Crystals of space group Immm that contain cobalt and their minimum optical phonon frequency and bulk modulus

The minimum optical phonon frequency and bulk modulus of 15 crystals of space group Immm that contain cobalt were computed with PET-OMat-S in UPET 0.3.1. The table collects the results.

```
crystal,min. optical phonon at Γ (cm⁻¹),bulk modulus (GPa)
Co2PtSi6,96.6,166.66
Co3Ir2,115.3,199.90
FeCo4,106.4,175.47
Co2PtGe6,75.6,118.24
CoNi4Si10,87.0,143.99
MnCoNi5Pt,87.5,180.85
Fe3Co,165.7,163.09
Al6Co,83.5,95.00
CoIr2Si6,90.6,162.20
Co2RuSi6,90.7,170.48
Co2Ni5,92.4,191.11
CoPd2Si6,84.7,134.62
Co2Cu3,91.9,160.84
VCo2,145.8,192.24
Co2IrSi6,109.0,179.04
```

Where the minimum optical phonon frequency is higher, the bulk modulus is usually higher too. Compare Fe3Co and Co2Ni5. The minimum optical phonon frequency is 165.7 cm⁻¹ for Fe3Co and 92.4 cm⁻¹ for Co2Ni5. The bulk modulus of Fe3Co, 163.09 GPa, is nevertheless lower than that of Co2Ni5, 191.11 GPa.